This table contains 7 films that contain zirconium together with their electron affinity, minimum direct gap and ionisation energy. None of the values were taken from elsewhere, since I calculated all of them with PBE in CP2K 2026.2. The atomic positions and cell shapes come from a relaxation that I had done before with PBEsol.

| crystal | crystal structure | film | electron affinity (eV) | minimum direct gap (eV) | ionisation energy (eV) |
|---|---|---|---|---|---|
| ZrO2(010) | P2_1/c | 10.4 Å | 1.5 | 2.15 | 3.6 |
| ZrHfO4(001) | P2_1 | 15.7 Å | 1.4 | 2.38 | 3.8 |
| ZrHfS4(010) | P2_1/m | 5.6 Å | 4.2 | 0.75 | 5.0 |
| ZrSiO4(110) | F-43m | 5.8 Å | 4.2 | 1.09 | 5.3 |
| Cs2ZrI6(111) | Fm-3m | 6.7 Å | 3.6 | 1.98 | 5.6 |
| Zr2SO3(100) | – | 10 Å, S at the surface | 5.3 | 1.69 | 6.6 |
| ZrGeO4(010) | Cmmm | 13.4 Å | 6.3 | 1.14 | 7.4 |

I found the largest minimum direct gap for ZrHfO4(001), at 2.38 eV, while the smallest belongs to ZrHfS4(010), at 0.75 eV. When I compared the electron affinity with the minimum direct gap, a larger electron affinity was most of the time linked to a smaller minimum direct gap. I noticed at least one case that does not fit. With 6.3 eV, the electron affinity of ZrGeO4(010) is larger than the 4.2 eV of ZrHfS4(010), but the minimum direct gap of ZrGeO4(010) is larger, at 1.14 eV against 0.75 eV.